This table holds calculated minimum direct gap and mean nearest-neighbour distance for 7 films that contain tin. The calculations used PBEsol and were run in GPAW.

\begin{tabular}{lrrrr}
\hline
crystal & crystal structure & film & minimum direct gap (eV) & mean nearest-neighbour distance (Å) \\
\hline
BaSnS2(010) & P2\_1/c & 12.1 Å & 1.8 & 2.6834 \\
Ge2SnSe3(11-20) & P3m1 & 6.0 Å & 0.7 & 2.5288 \\
SnPb2S3(001) & Immm & 12.4 Å & 0.6 & 2.7229 \\
TiSnSe4(110) & Imma & 5.2 Å & 0.6 & 2.4825 \\
Ge3SnTe4(010) & Cm & 6.3 Å & 0.5 & 2.7113 \\
Ge2SnTe2Se(010) & Cm & 8.3 Å & 0.3 & 2.7675 \\
SnSe(001) & rock salt & 8.9 Å & 0.2 & 2.8743 \\
\hline
\end{tabular}

Where the minimum direct gap is larger, the mean nearest-neighbour distance is mostly smaller. BaSnS2(010) does not follow this: its minimum direct gap is larger than that of TiSnSe4(110) (1.8 eV against 0.6 eV), yet its mean nearest-neighbour distance is larger (2.6834 Å against 2.4825 Å). For the crystals that contain selenium, 4 in all, the mean minimum direct gap comes to 0.4 eV, against 1.0 eV for the remaining ones. The minimum direct gap is largest for BaSnS2(010) (1.8 eV) and smallest for SnSe(001) (0.2 eV).